The table below lists the density, minimum direct gap, mean nearest-neighbour distance and formation energy of 16 crystals that contain zinc, calculated with PBE in GPAW.

| crystal | density (g/cm³) | minimum direct gap (eV) | mean nearest-neighbour distance (Å) | formation energy (eV/atom) |
|---|---|---|---|---|
| ZnCdGe2O6 (R3) | 6.3 | 1.78 | 1.95 | -1.47 |
| ZnSe (P6_3mc) | 5.1 | 1.17 | 2.48 | -0.71 |
| MgZnAl4S8 (F-43m) | 2.9 | 2.54 | 2.40 | -1.11 |
| ZnAl4CdO8 (F-43m) | 4.7 | 3.10 | 1.96 | -2.47 |
| Zn6TeSe2S3 (P3m1) | 4.7 | 0.27 | 2.41 | -0.68 |
| Zn3HgSe4 (P3m1) | 5.9 | 0.20 | 2.51 | -0.57 |
| Zn5Hg3S8 (P3m1) | 5.5 | 0.53 | 2.39 | -0.55 |
| Cs2Zn3SeN2 (P6/mmm) | 3.8 | 0.35 | 2.49 | -0.15 |
| ZnPb2Te2S (P3m1) | 5.9 | 1.00 | 2.79 | -0.31 |
| K4ZnP2 (R-3m) | 1.9 | 1.04 | 2.85 | -0.42 |
| ZnTl2I4 (P2_1) | 5.4 | 3.00 | 2.89 | -0.77 |
| MgZn3O4 (Pm) | 4.8 | 1.26 | 1.99 | -1.72 |
| CdZnS2 (P-4m2) | 4.4 | 1.36 | 2.42 | -0.73 |
| Mg2Zn2TeSe3 (Fmm2) | 4.2 | 1.55 | 2.55 | -0.88 |
| MgZnO2 (Pmc2_1) | 4.1 | 2.04 | 1.99 | -2.03 |
| TiZnO3 (R-3) | 5.0 | 3.07 | 1.92 | -2.36 |

Across the table, formation energy and minimum direct gap tend to move in opposite directions: where the formation energy is higher, the minimum direct gap is mostly smaller. Compared with MgZn3O4, ZnTl2I4 has the higher formation energy (-0.77 eV/atom against -1.72 eV/atom), but its minimum direct gap, 3.00 eV, is larger than the 1.26 eV of MgZn3O4. Likewise, the pair of ZnPb2Te2S and Zn6TeSe2S3 does not follow the pattern, since ZnPb2Te2S has the higher formation energy (-0.31 eV/atom against -0.68 eV/atom) while its minimum direct gap (1.00 eV) is larger than that of Zn6TeSe2S3 (0.27 eV).